## Calculated band gap and effective hole mass of crystals that contain aluminium

For 11 crystals that contain aluminium, the band gap and effective hole mass were calculated in VASP at the PBEsol level and are listed below.

```
crystal       structure  band gap (eV)  hole mass (mₑ)
Al2BP3            I-4m2            0.7           0.331
Al3Sb2P           I-4m2            0.8           0.209
ZnAl2SnN4            Pm            0.8           0.493
Al5GaSb6             Cm            0.8           0.146
AlAgAs2P2            C2            0.9           0.557
Al5In2P7            R3m            1.0           0.352
Al5AsP4             R3m            1.2           0.360
AlIn3S4              Cc            1.2           0.428
Sc2Al2GaInN6         P1            2.0           0.626
LiTi2AlO6          Pmm2            3.2           2.060
LaSc5Al2O12          Cm            3.9           2.186
```

Where effective hole mass is larger, band gap is usually larger too. Against the tendency, ZnAl2SnN4 shows a larger effective hole mass than Al5In2P7 (0.493 mₑ vs. 0.352 mₑ), while its band gap is smaller (0.8 eV vs. 1.0 eV). Another departure from the trend involves AlAgAs2P2 and Al5AsP4. Although the effective hole mass of AlAgAs2P2 is larger (0.557 mₑ versus 0.360 mₑ), its band gap of 0.9 eV is smaller than the value of 1.2 eV for Al5AsP4. Effective hole mass ranges from 0.146 mₑ for Al5GaSb6 up to 2.186 mₑ for LaSc5Al2O12.